Values of volume per atom and effective electron mass for crystals that contain bismuth

We calculated volume per atom and effective electron mass for 16 crystals that contain bismuth. The method was r2SCAN+rVV10 and the program was the unnamed code. The results are collected in the table below.

| crystal | structure | volume per atom (Å³) | electron mass (mₑ) |
|---|---|---|---|
| Y3BiSe2O4 | Amm2 | 17.58 | 0.91 |
| BiSbTe3 | R3m | 33.91 | 0.12 |
| LaGaBi2O6 | R3 | 14.58 | 2.00 |
| BiFeO3 | R3c | 12.25 | 3.10 |
| TaPb2BiO6 | Amm2 | 16.39 | 0.53 |
| Sc2TaBiO8 | I-4 | 11.24 | 1.26 |
| GeBi2Te4 | R-3m | 32.50 | 0.16 |
| LaBiI2O2 | P4mm | 25.39 | 0.25 |
| PbBi2Te4 | R-3m | 34.77 | 0.14 |
| Sr2Ca2BiSbO | I4mm | 27.85 | 0.20 |
| SnBiSbTe4 | R-3m | 33.36 | 0.16 |
| TaSn2BiO6 | Pmm2 | 16.03 | 0.66 |
| NbPb2BiO6 | Amm2 | 16.52 | 0.56 |
| Sr2NbBiO6 | Amm2 | 22.42 | 0.83 |
| NbPb2BiO6 | Pmm2 | 16.53 | 0.54 |
| LiBiBr2Cl2 | Cmmm | 28.29 | 0.58 |

Of all the crystals here, BiFeO3 has the largest effective electron mass, with 3.10 mₑ. The smallest effective electron mass is found for BiSbTe3, with 0.12 mₑ. For most crystals here, the volume per atom and the effective electron mass change in opposite directions. A larger volume per atom usually comes with a smaller effective electron mass.

Not every pair fits. Compare Sr2NbBiO6 (volume per atom 22.42 Å³, effective electron mass 0.83 mₑ) with TaPb2BiO6 (volume per atom 16.39 Å³, effective electron mass 0.53 mₑ). The volume per atom is larger for Sr2NbBiO6, and yet the effective electron mass is larger. Another exception is Y3BiSe2O4 compared with TaSn2BiO6. Y3BiSe2O4 has the larger volume per atom, 17.58 Å³ against 16.03 Å³. Yet its effective electron mass is larger, 0.91 mₑ compared with 0.66 mₑ.